# Results for crystals that contain scandium: transverse speed of sound, elastic constant C11, Young's modulus and longitudinal speed of sound

The values below were calculated, not measured. They cover transverse speed of sound, elastic constant C11, Young's modulus and longitudinal speed of sound for 10 crystals that contain scandium and were obtained with SevenNet-0 in SevenNet.

```
crystal     structure  transverse speed of sound (km/s)  C11 (GPa)  Young's modulus (GPa)  longitudinal speed of sound (km/s)
ScAl2InN4       P-42m                             4.019     217.38                 185.11                               7.743
Sc3Zn2AlO8       R-3m                             3.984     248.15                 177.69                               7.505
Sc3InO6            R3                             3.782     271.52                 176.37                               7.358
Sc2ZnO4        spinel                             3.823     208.63                 162.51                               7.313
LuSc2AlO6       P-6m2                             3.571     247.50                 178.82                               6.950
ScAlIn2O6          R3                             3.518     291.59                 184.45                               6.734
ScInO3           R-3c                             3.192     271.05                 146.64                               6.365
Sc2SnPbO6          R3                             2.875     225.74                 138.22                               5.669
ScAlBi2O6          R3                             2.563     206.59                 130.00                               4.699
ScFeBi2O6          R3                             2.289     161.43                 102.22                               4.174
```

- The highest Young's modulus was found for ScAl2InN4, at 185.11 GPa. The lowest Young's modulus was that of ScFeBi2O6, at 102.22 GPa.
- Where the longitudinal speed of sound was higher, the Young's modulus was mostly higher too.
- Against this tendency, Sc3InO6 had a higher longitudinal speed of sound than ScAlIn2O6 (7.358 km/s and 6.734 km/s) but a lower Young's modulus (176.37 GPa and 184.45 GPa).
- Averaged over the 5 crystals that contain aluminium, the Young's modulus was 171.21 GPa. For the rest it was 145.19 GPa.